# Formation energies for a set of crystals of space group P-31m

The table lists 11 crystals of space group P-31m together with their formation energies, calculated with PBE in GPAW. The column of mean atomic masses does not derive from the calculations. It follows from the composition given by the formula.

| crystal | mean atomic mass (u) | formation energy (eV/atom) |
|---|---|---|
| Mo2C | 67.97 | -0.17 |
| W2C | 126.56 | -0.07 |
| Ta5WN6 | 97.72 | -0.81 |
| HfTa5N6 | 97.27 | -0.97 |
| Ta2C | 124.64 | -0.61 |
| PbAs2O6 | 50.34 | -1.22 |
| ScInCu2O4 | 43.86 | -1.72 |
| AlInCu2O4 | 41.61 | -1.52 |
| Ta5MoN6 | 90.40 | -0.85 |
| PbSb2O6 | 60.75 | -1.40 |
| MnAs2O6 | 33.42 | -1.21 |

The formation energy ranges from -1.72 eV/atom for ScInCu2O4 to -0.07 eV/atom for W2C. The formation energy and the mean atomic mass tend to rise together across the table. Of Mo2C and Ta5WN6, it is Mo2C that has the higher formation energy (-0.17 eV/atom, against -0.81 eV/atom for Ta5WN6). Its mean atomic mass, however, is lower: 67.97 u against 97.72 u. Of the crystals listed, 3 contain carbon. Their mean formation energy is -0.28 eV/atom, while that of the others is -1.21 eV/atom.